### Calculated densities of states near the Fermi level for crystals that contain carbon

This table collects calculated densities of states near the Fermi level for 8 crystals that contain carbon. The calculations used PBEsol and were carried out in VASP 6.6.1. Geometries come from a prior relaxation with PBE. The mean atomic mass is not a calculated result but follows directly from the formula.

| crystal | DOS within 0.2 eV of the Fermi level (states/eV per atom) | mean atomic mass (u) |
|---|---|---|
| Ta2WCN2 (Amm2) | 0.14 | 97.6 |
| NbW3C4 (P4/mmm) | 0.49 | 86.6 |
| Hf3TiC2N2 (P4mm) | 0.25 | 79.4 |
| TaCrMoC3 (P3m1) | 0.47 | 60.8 |
| RuPC (Pmm2) | 0.46 | 48.0 |
| SiGeC (P3m1) | 0.21 | 37.6 |
| CaAl2GeC (P3m1) | 0.21 | 35.7 |
| Ti4CN3 (P4/mmm) | 0.40 | 30.7 |

The largest and smallest values of density of states near the Fermi level are found for NbW3C4 (0.49 states/eV per atom) and Ta2WCN2 (0.14 states/eV per atom) respectively. The data give no clear connection between mean atomic mass and density of states near the Fermi level.